Below are 6 point defects in crystals that contain molybdenum with their distance to the site's neighbours and maximum gap near the Fermi level. All values were calculated in GPAW at the PBE level.

```
crystal,defect,mean distance to neighbours (Å),max. gap near the Fermi level (eV)
MoBr2O2,"25% Cl, sheet",2.30,0.950
MoS2,"Re-doped, sheet, cell of 36 atoms",2.39,1.397
MoSeS,"25% P, sheet",2.42,1.222
MoSe2,"14.3% Fe, sheet",2.43,0.273
MoTeS,"Se-doped, sheet, cell of 36 atoms",2.57,1.051
Mo2TeSeS2,"25% As, sheet",2.58,1.091
```

Of all entries, Mo2TeSeS2 with 25% As shows the largest distance to the site's neighbours (2.58 Å) and MoBr2O2 with 25% Cl the smallest (2.30 Å). Plotted against the maximum gap near the Fermi level, the distance to the site's neighbours would show no clear pattern for these entries.